VASP 6.6.1 calculations at the PBE level supplied the volume per atom and density of the 15 crystals that contain titanium collected here. Mean atomic masses are fixed by the formula alone and are not outputs of the calculations.

<table>
<tr><th>crystal</th><th>mean atomic mass (u)</th><th>volume per atom (Å³)</th><th>density (g/cm³)</th></tr>
<tr><td>NaTi2Pt3 (P-3m1)</td><td>117.3</td><td>17.18</td><td>11.3</td></tr>
<tr><td>Ti3W2 (R-3m)</td><td>102.3</td><td>16.33</td><td>10.4</td></tr>
<tr><td>TiTa (P4/mmm)</td><td>114.4</td><td>19.58</td><td>9.7</td></tr>
<tr><td>TiPbO4 (F-43m)</td><td>53.2</td><td>11.50</td><td>7.7</td></tr>
<tr><td>TiMoGe4 (Cmmm)</td><td>72.4</td><td>15.76</td><td>7.6</td></tr>
<tr><td>Ti3W2 (P6/mmm)</td><td>102.3</td><td>24.10</td><td>7.0</td></tr>
<tr><td>TiNiS2 (P-6m2)</td><td>42.7</td><td>14.42</td><td>4.9</td></tr>
<tr><td>Ti2Br3 (P-3m1)</td><td>67.1</td><td>23.08</td><td>4.8</td></tr>
<tr><td>Ti3Ge2 (Pn-3m)</td><td>57.8</td><td>21.28</td><td>4.5</td></tr>
<tr><td>TiSnS4 (P6/mmm)</td><td>49.1</td><td>18.19</td><td>4.5</td></tr>
<tr><td>BaTiH3 (cubic perovskite)</td><td>37.6</td><td>13.98</td><td>4.5</td></tr>
<tr><td>ZrTiSi4 (Amm2)</td><td>41.9</td><td>15.59</td><td>4.5</td></tr>
<tr><td>Ti2B (rutile)</td><td>35.5</td><td>14.75</td><td>4.0</td></tr>
<tr><td>Ti2Si (antifluorite)</td><td>41.3</td><td>17.62</td><td>3.9</td></tr>
<tr><td>TiH3 (P6_3/mmc)</td><td>12.7</td><td>6.08</td><td>3.5</td></tr>
</table>

- The highest density in the table belongs to NaTi2Pt3, at 11.3 g/cm³, and the lowest density to TiH3, at 3.5 g/cm³.
- As a rule, though not without exceptions, the mean atomic mass is higher where the density is higher.
- One pair that goes against it is TiNiS2 and Ti3Ge2. Although TiNiS2 has the higher density, 4.9 g/cm³ compared with 4.5 g/cm³, its mean atomic mass of 42.7 u is lower than the 57.8 u of Ti3Ge2.
- Ti3Ge2 has heavier atoms than TiNiS2, yet it is the less dense crystal. The explanation lies in the volume per atom, 21.28 Å³ for Ti3Ge2 and 14.42 Å³ for TiNiS2. Dividing the mean atomic mass by this larger volume gives Ti3Ge2 the lower density.
- Comparing TiPbO4 with Ti3W2 (P6/mmm) gives one more exception. The higher density belongs to TiPbO4, at 7.7 g/cm³ against 7.0 g/cm³, but its mean atomic mass of 53.2 u is still lower than the 102.3 u of Ti3W2 (P6/mmm).
- Each atom of Ti3W2 (P6/mmm) occupies 24.10 Å³, each atom of TiPbO4 only 11.50 Å³. Since density equals mean atomic mass divided by volume per atom, this difference in volume is enough to make Ti3W2 (P6/mmm) the less dense crystal despite its heavier atoms.